This table covers 8 films that contain silicon. For each of them it gives the mean nearest-neighbour distance, work function, surface energy and density of states near the Fermi level. The values come from PBE calculations run in CP2K 2026.2.

```
crystal        crystal structure    film  mean nearest-neighbour distance (Å)  work function (eV)  surface energy (J/m²)  DOS within 0.2 eV of the Fermi level (states/eV per atom)
VCoSi(010)                  Pnma   8.8 Å                                2.297                4.73                   3.05                                                       1.23
TiSi(100)                   Cmmm   9.0 Å                                2.626                3.93                   1.64                                                       0.84
HfNi2Si2(100)             I4/mmm   7.4 Å                                2.358                4.75                   2.27                                                       0.83
CoNiSi2(100)                P2_1   8.9 Å                                2.276                4.95                   1.95                                                       0.61
TiSi2(001)                  Fddd  10.6 Å                                2.525                3.75                   1.93                                                       0.59
Pt2Si(100)                I4/mmm   7.9 Å                                2.461                5.26                   1.64                                                       0.57
RhSi(010)                 P2_1/c   4.6 Å                                2.387                4.93                   1.68                                                       0.45
NiPtSi2(010)              Pmn2_1  10.7 Å                                2.353                4.84                   1.81                                                       0.35
```

TiSi(100) has the largest mean nearest-neighbour distance of the table, 2.626 Å. CoNiSi2(100) has the smallest, 2.276 Å. The table shows a tendency. A larger mean nearest-neighbour distance usually comes with a lower surface energy. TiSi2(001) and RhSi(010) go against this tendency. TiSi2(001) has the larger mean nearest-neighbour distance, 2.525 Å against 2.387 Å. Yet its surface energy is higher, 1.93 J/m² against 1.68 J/m².